Calculated band gaps for crystals of space group P4/mmm

Below are the band gaps for 13 crystals of space group P4/mmm, calculated with optB88-vdW as implemented in VASP. The crystal structures were relaxed beforehand with PBEsol. The mean atomic mass is included for reference and follows from the formula, not from any calculation.

| crystal | mean atomic mass (u) | band gap (eV) |
|---|---|---|
| SrTiAl2O6 | 28.5 | 0.40 |
| YTiAl2O6 | 28.7 | 0.00 |
| NaNbSO2 | 36.0 | 0.92 |
| K2PdCl4 | 46.6 | 1.45 |
| Sr2ZrSnO6 | 48.1 | 2.82 |
| Ba2ScNbO6 | 50.9 | 0.56 |
| Ti2SnPbO6 | 51.8 | 1.28 |
| Fe2CoNi | 57.3 | 0.00 |
| Rb2PdCl4 | 59.9 | 1.60 |
| MnFeNi4Pd2 | 69.8 | 0.00 |
| Cs2PdCl4 | 73.4 | 1.71 |
| RbKPb2I6 | 130.0 | 1.31 |
| Tl2BiSb | 184.9 | 0.00 |

Sorting by band gap tells little about the mean atomic mass here, as the two do not appear to be related. In the sequence K2PdCl4 1.45 eV, Rb2PdCl4 1.60 eV, Cs2PdCl4 1.71 eV, each step down the group gives a larger value of the band gap. Averaged over the 3 entries that contain chlorine, the band gap is 1.59 eV, while the remaining crystals average 0.73 eV.